For this exercise we took 8 crystals of space group Pnma and calculated their band gaps with PBE, using VASP. The results are in the table. All structures had been relaxed with PBEsol before we ran the calculations described here. The column with the mean atomic mass was taken from the formulas, not from the calculations.

| crystal | mean atomic mass (u) | band gap (eV) |
|---|---|---|
| Pt2Ge3 | 122 | 0.000 |
| NaHfCuSe3 | 84 | 0.347 |
| PdSi | 67 | 0.000 |
| BaF2 | 58 | 7.148 |
| LaGaO3 | 51 | 3.721 |
| Ca2Cu | 48 | 0.000 |
| SrF2 | 42 | 7.366 |
| CaF2 | 26 | 7.874 |

In the series CaF2 7.874 eV, SrF2 7.366 eV, BaF2 7.148 eV, only one element changed, each time to the next one down the same group. Each step lowered the band gap. As a rule, a higher mean atomic mass went along with a smaller band gap in this table. The rule was a tendency, and it had exceptions. The trend did not hold for every pair. NaHfCuSe3 had the higher mean atomic mass (84 u against 48 u), yet its band gap (0.347 eV) was larger than that of Ca2Cu (0.000 eV). We split the table into two groups. The 3 crystals that contain fluorine had a mean band gap of 7.463 eV, and the rest had a mean of 0.814 eV.